Calculated densities for crystals of space group Amm2

The values in the following table, the densities of 12 crystals of space group Amm2, were obtained from PBEsol calculations in VASP. The mean atomic mass needs no calculation of the crystal, since it follows from the formula alone. Calculations of this kind do not tell us whether all of these crystals can actually be made, and some of them exist only on paper.

| crystal | density (g/cm³) | mean atomic mass (u) |
|---|---|---|
| Hf3NbN2 | 12.48 | 109.4 |
| InAg7Au2Sn2 | 11.19 | 125.1 |
| ScPb2BiO6 | 8.72 | 76.4 |
| ZrHf2NbO8 | 8.61 | 55.8 |
| NbWSi4 | 7.63 | 64.8 |
| Ba3HfTi2O9 | 6.89 | 55.3 |
| Zr2HfTi5N4 | 6.81 | 54.7 |
| HfTi8 | 6.12 | 62.4 |
| GaIn3Sb4 | 5.65 | 112.7 |
| Li4Co4As3P | 5.33 | 43.3 |
| Ti6BC3 | 5.23 | 33.4 |
| Mg5ZnBiAsP2 | 3.78 | 53.3 |

The density and the mean atomic mass largely go together: a higher density usually comes with a higher mean atomic mass. Not every pair fits, however. Compared with GaIn3Sb4, ZrHf2NbO8 has the higher density, 8.61 g/cm³ against 5.65 g/cm³, and still its mean atomic mass of 55.8 u is lower than the 112.7 u of GaIn3Sb4.

Although the atoms of GaIn3Sb4 are heavier, it is the less dense of the two, because they take up more room: 33.1 Å³ per atom against 10.8 Å³ for ZrHf2NbO8. Since density is the mean atomic mass divided by the volume per atom, the larger volume outweighs the heavier mass. The mean density is 9.57 g/cm³ for the 3 crystals that contain niobium and 6.64 g/cm³ for those that do not. The density ranges from 3.78 g/cm³ for Mg5ZnBiAsP2 up to 12.48 g/cm³ for Hf3NbN2.